This table holds calculated densities of states near the Fermi level for 12 crystals of space group R-3m that contain germanium, obtained with PBEsol in Quantum ESPRESSO. The mean atomic mass was derived from the formula rather than computed.

```
crystal,mean atomic mass (u),DOS within 0.2 eV of the Fermi level (states/eV per atom)
CdGeN2,53,0.176
Ir6GeAs,163,0.808
ZnGeS2,51,0.092
La2ZnAu4Ge,150,0.440
La2CdAu4Ge,156,0.460
Be2GaCo4Ge,50,0.272
Ta2Nb2WGe5,109,0.722
La2Au4HgGe,167,0.441
GeP3,41,0.217
Os6GeAs,161,0.876
ZnGeTe2,98,0.314
Sc2GeTe2Se2,82,0.822
```

On the whole, the density of states near the Fermi level rose with the mean atomic mass, though not in every case. This did not hold for La2Au4HgGe and Sc2GeTe2Se2. La2Au4HgGe had a higher mean atomic mass (167 u, against 82 u for Sc2GeTe2Se2), and yet its density of states near the Fermi level was lower: 0.441 states/eV per atom against 0.822 states/eV per atom.

Another pair that did not follow the tendency was CdGeN2 and Be2GaCo4Ge. CdGeN2 had the higher mean atomic mass (53 u versus 50 u), but its density of states near the Fermi level was lower, at 0.176 states/eV per atom against 0.272 states/eV per atom. For the crystals that contain zinc, 3 in all, the mean density of states near the Fermi level came to 0.282 states/eV per atom. The others averaged 0.533 states/eV per atom.